Crystals that contain rubidium, calculated minimum direct gap and density

The table lists the minimum direct gap and density of 13 crystals that contain rubidium, as calculated with PBE+D3(BJ) in VASP.

| crystal | minimum direct gap (eV) | density (g/cm³) |
|---|---|---|
| RbKCl2 (P4/mmm) | 5.0 | 2.4 |
| RbCl (rock salt) | 5.0 | 2.8 |
| RbZnF3 (cubic perovskite) | 5.0 | 4.8 |
| RbCdF3 (cubic perovskite) | 4.5 | 4.7 |
| Rb2CaH2Cl2 (P4/mmm) | 3.7 | 2.4 |
| Rb3HI2 (P4/mmm) | 3.3 | 3.0 |
| RbHO (P2_1/m) | 3.3 | 3.4 |
| Rb2S (antifluorite) | 2.5 | 2.9 |
| RbLiBr2O8 (R3m) | 2.5 | 2.3 |
| RbAlPBr (Cc) | 2.1 | 3.0 |
| RbAu (CsCl type) | 1.6 | 7.0 |
| CsRbInAgCl6 (F-43m) | 0.9 | 3.8 |
| Rb5PH2 (P4/mmm) | 0.4 | 2.6 |

No clear relation between density and minimum direct gap is seen in this table.